Bulk modulus, volume per atom and shear modulus calculated for crystals of space group I4/mmm

For 10 crystals of space group I4/mmm, the bulk modulus, volume per atom and shear modulus were calculated with SevenNet-l3i5 using SevenNet and are given below.

```
crystal        bulk modulus (GPa)  volume per atom (Å³)  shear modulus (GPa)
Pb3SeS2                     49.75                 28.10                 18.6
K4TaBiSb2O12               119.37                 13.62                 94.5
Ni2RuSi6                   172.01                 13.92                 26.3
Ba4ZrTiSn2O12              147.55                 14.43                 91.6
Sr3Ca5                      13.94                 46.94                  6.3
Na2Ta2S5O                   99.75                 20.56                 34.8
FeCo2Ni                    205.04                 10.63                 95.4
ZrHfTi2N4                  272.18                 10.93                136.4
Zn2CuO3                    175.49                  9.89                 50.0
SnPb4Se5                    45.71                 29.67                 21.4
```

- As a tendency, the volume per atom is smaller for the crystals with a higher bulk modulus.
- ZrHfTi2N4 does not follow this tendency: its bulk modulus is higher than that of Zn2CuO3 (272.18 GPa compared with 175.49 GPa), yet its volume per atom is larger (10.93 Å³ compared with 9.89 Å³).
- The volume per atom ranges from 9.89 Å³ for Zn2CuO3 to 46.94 Å³ for Sr3Ca5.

Calculations of this kind cannot tell whether each of these crystals can be prepared, and some of them exist only on paper.